**Table of lattice parameter a and longitudinal speed of sound for crystals with the fluorite structure**

The table lists the lattice parameter a and longitudinal speed of sound of 13 crystals with the fluorite structure, calculated with LDA in VASP. Mean atomic masses in the table follow from the formulas and are not outputs of the calculations.

\begin{tabular}{lrrr}
\hline
crystal & a (Å) & mean atomic mass (u) & longitudinal speed of sound (km/s) \\
\hline
VO2 & 4.656 & 28 & 9.28 \\
YH2 & 5.115 & 30 & 6.02 \\
CaCl2 & 6.528 & 37 & 5.25 \\
CoSi2 & 5.286 & 38 & 7.66 \\
ZrO2 & 5.033 & 41 & 8.15 \\
BaH2 & 6.183 & 46 & 3.81 \\
CdF2 & 5.315 & 50 & 5.16 \\
SrCl2 & 6.813 & 53 & 4.46 \\
CeO2 & 5.363 & 57 & 6.60 \\
BaCl2 & 7.165 & 69 & 3.90 \\
HfO2 & 4.985 & 70 & 6.39 \\
RhSn2 & 6.278 & 113 & 4.34 \\
PtSn2 & 6.420 & 144 & 3.74 \\
\hline
\end{tabular}

The longitudinal speed of sound is highest for VO2, with 9.28 km/s, and lowest for PtSn2, with 3.74 km/s. Crystals with a larger lattice parameter a generally have a lower longitudinal speed of sound. One departure from the trend concerns CaCl2 and BaH2. The lattice parameter a is 6.528 Å for CaCl2 and 6.183 Å for BaH2, while the longitudinal speed of sound is 5.25 km/s and 3.81 km/s respectively, so the longitudinal speed of sound of CaCl2 is higher. Averaged over the 4 crystals that contain oxygen, the longitudinal speed of sound is 7.60 km/s, compared with 4.93 km/s for the remaining entries.